Computed band gap, density and effective electron mass for crystals of space group Cm

For 9 crystals of space group Cm, the band gap, density and effective electron mass given below were calculated with r2SCAN+D3(BJ) in VASP.

```
crystal        band gap (eV)  density (g/cm³)  electron mass (mₑ)
BiSbTeSe2               0.47              6.8                0.24
Bi3SbTeSe3S2            0.53              6.9                0.24
BiSb3Te2Se4             0.65              6.5                0.13
AlGa2Tl3TeSe5           0.65              6.3                0.11
Bi5SbTe8S               0.77              7.3                0.16
Hf2Sn2Se5S3             0.98              6.1                0.76
In5BiSe9                1.04              6.3                0.40
Bi3SbS6                 1.15              6.1                0.28
Be2Br3Cl                6.14              3.2                0.56
```

The band gap broadly decreases as the density increases across the table. One departure from this trend concerns Bi5SbTe8S and BiSbTeSe2. Although the density of Bi5SbTe8S is higher (7.3 g/cm³ versus 6.8 g/cm³), its band gap is larger (0.77 eV versus 0.47 eV). Averaged over the 6 crystals that contain selenium, the band gap is 0.72 eV, against 2.69 eV for the rest.